Calculated effective electron mass, effective hole mass and minimum direct gap of crystals of three elements

This table contains effective electron mass, effective hole mass and minimum direct gap of 10 crystals of three elements. The values come from PBE calculations run in GPAW with local orbitals.

```
crystal    structure  electron mass (mₑ)  hole mass (mₑ)  minimum direct gap (eV)
Be3Cd5Te8         Cm                 0.1            0.25                      1.1
Pb4Te3Se        P3m1                 0.3            0.37                      1.1
Mg2TeS         P-4m2                 0.3            0.57                      1.7
SnSiO4          R-3m                 0.4            2.15                      1.5
Zn3CdS4         P3m1                 0.2            0.48                      1.5
Zn2TeS         P-4m2                 0.1            0.23                      0.9
Si2GeN4       P2_1/m                 0.4            1.11                      3.6
Y2ZrO5          Cmcm                 0.6            1.68                      4.6
NaAgCl2       P4/mmm                 0.3            0.74                      3.2
LiAgCl2       P4/mmm                 0.3            0.67                      3.4
```

A larger effective hole mass mostly goes with a larger minimum direct gap in this table. SnSiO4 and LiAgCl2 do not follow this tendency. SnSiO4 has the larger effective hole mass (2.15 mₑ against 0.67 mₑ), but its minimum direct gap is smaller (1.5 eV against 3.4 eV). Mean minimum direct gap: 1.2 eV for the 4 crystals that contain tellurium, 3.0 eV for the remaining ones. The largest minimum direct gap in the table belongs to Y2ZrO5 (4.6 eV), the smallest to Zn2TeS (0.9 eV).